Listed below are 14 sheets that contain tellurium with their interlayer binding energy and density of states near the Fermi level, as obtained from PBE+D3(BJ) calculations in VASP.

| crystal | form | binding energy of the two layers (J/m²) | DOS within 0.2 eV of the Fermi level (states/eV per atom) |
|---|---|---|---|
| Ce2TeI2 | turned 180°, I over I | 0.176 | 2.60 |
| Tl2GePbTe2 | turned 180°, Te over Te | 0.212 | 0.11 |
| In2Te3 | turned 180°, Te over Te | 0.219 | 0.44 |
| SnTeSe | parallel, Te over Se | 0.233 | 0.41 |
| VTe2 | turned 180°, Te over Te | 0.369 | 0.63 |
| HfTeS | turned 180°, S over S | 0.379 | 0.22 |
| HfTeSe | parallel, Te over Hf | 0.389 | 0.22 |
| ZrTeSe | turned 180°, Se over Zr | 0.437 | 0.26 |
| ZrTe2 | turned 180°, Te over a deeper Te | 0.474 | 0.34 |
| HfTe2 | parallel, Te over a deeper Te | 0.498 | 0.27 |
| TiTe2 | parallel, Te over Ti | 0.507 | 0.49 |
| Pt2TeS | parallel, S over Te | 0.575 | 0.53 |
| NbTeSe | parallel, Se over a hollow | 0.605 | 0.97 |
| Pt2TeSe | turned 180°, Se over Te | 0.686 | 0.45 |

The data give no consistent trend of density of states near the Fermi level with interlayer binding energy. The highest density of states near the Fermi level in the table belongs to Ce2TeI2 (2.60 states/eV per atom), the lowest density of states near the Fermi level to Tl2GePbTe2 (0.11 states/eV per atom).